## Crystals with the rock-salt structure that contain arsenic: longitudinal speed of sound and density of states near the Fermi level

Using VASP with r2SCAN, we computed the longitudinal speed of sound and density of states near the Fermi level of 6 crystals with the rock-salt structure that contain arsenic. The results are listed in the table.

| crystal | longitudinal speed of sound (km/s) | DOS within 0.2 eV of the Fermi level (states/eV per atom) |
|---|---|---|
| InAs | 4.12 | 0.539 |
| HfAs | 4.62 | 0.441 |
| TiAs | 6.11 | 0.764 |
| YAs | 5.35 | 0.077 |
| AlAs | 5.65 | 0.346 |
| ScAs | 5.96 | 0.108 |

Sorting the crystals by density of states near the Fermi level did not bring them into any recognisable order of longitudinal speed of sound. The highest density of states near the Fermi level in the table was found for TiAs, at 0.764 states/eV per atom, while the lowest density of states near the Fermi level was that of YAs, at 0.077 states/eV per atom.